### Comparison of crystals that contain magnesium by volume per atom, Young's modulus, elastic constant C33 and elastic constant C44

Below are the volume per atom, Young's modulus, elastic constant C33 and elastic constant C44 of 8 crystals that contain magnesium, obtained from MACE-MPA-0 calculations in MACE.

```
crystal      structure  volume per atom (Å³)  Young's modulus (GPa)  C33 (GPa)  C44 (GPa)
MgB2            P6/mmm                  9.46                  274.7        327      69.98
MgAl3GaCdO8        R3m                 10.55                  188.0        326      59.53
MgTiN2           I-42d                 12.77                  153.9        171      84.16
Sr2Li2Mg2O5      P-3m1                 12.11                  138.5        204      75.08
MgZnO2             R3m                 12.30                  121.2        203      38.80
LiMg2In2Pd3      P-4m2                 17.18                   83.3         99      54.20
MgHgO2           P-4m2                 15.01                   69.8        123      33.67
MgZn2CdTe4       P-4m2                 32.68                   40.2         54      20.96
```

The elastic constant C44 ranges from 20.96 GPa for MgZn2CdTe4 to 84.16 GPa for MgTiN2. Crystals with a higher elastic constant C44 tend to have a higher Young's modulus as well. One departure from this trend concerns MgTiN2 and MgB2. Although the elastic constant C44 of MgTiN2 is higher (84.16 GPa versus 69.98 GPa), its Young's modulus is lower (153.9 GPa versus 274.7 GPa). The same irregularity appears for Sr2Li2Mg2O5 relative to MgAl3GaCdO8: a higher elastic constant C44 of 75.08 GPa, compared with 59.53 GPa, goes with a lower Young's modulus of 138.5 GPa, compared with 188.0 GPa.